### Calculated lattice parameter a and density for crystals with the cubic Laves structure

The table lists 17 crystals with the cubic Laves structure with their lattice parameter a and density. We calculated these values with PBE, using VASP 6.6.1. The calculations do not produce the mean atomic mass. We obtain it from the formula of each crystal.

```
crystal,mean atomic mass (u),a (Å),density (g/cm³)
BeAl2,21.0,7.26,2.2
AlO2,19.7,6.24,3.2
TiSi2,34.7,6.92,4.2
Rb2Ru,90.7,9.44,4.3
FeC2,26.6,5.80,5.4
Sb2Se,107.5,8.67,6.6
CdGe2,85.9,8.04,6.6
Ni2N,43.8,6.41,6.6
Ti2Ru,65.6,7.17,7.1
Ru2C,71.4,6.99,8.3
YbNi2,96.8,7.05,11.0
Tm2Ta,172.9,8.37,11.7
BaW2,168.3,8.16,12.4
LiRe2,126.5,7.33,12.8
Ta2Ru,154.3,7.51,14.5
CdRe2,161.6,7.48,15.4
PdPt2,165.5,7.39,16.4
```

The lattice parameter a spans from 5.80 Å for FeC2 to 9.44 Å for Rb2Ru. We observe a positive trend between the mean atomic mass and the lattice parameter a. Exceptions may occur. An exception appears for PdPt2 and Rb2Ru. Their mean atomic masses are 165.5 u and 90.7 u, so the mean atomic mass of PdPt2 is higher. Their lattice parameters a are 7.39 Å and 9.44 Å, so the lattice parameter a of PdPt2 is smaller.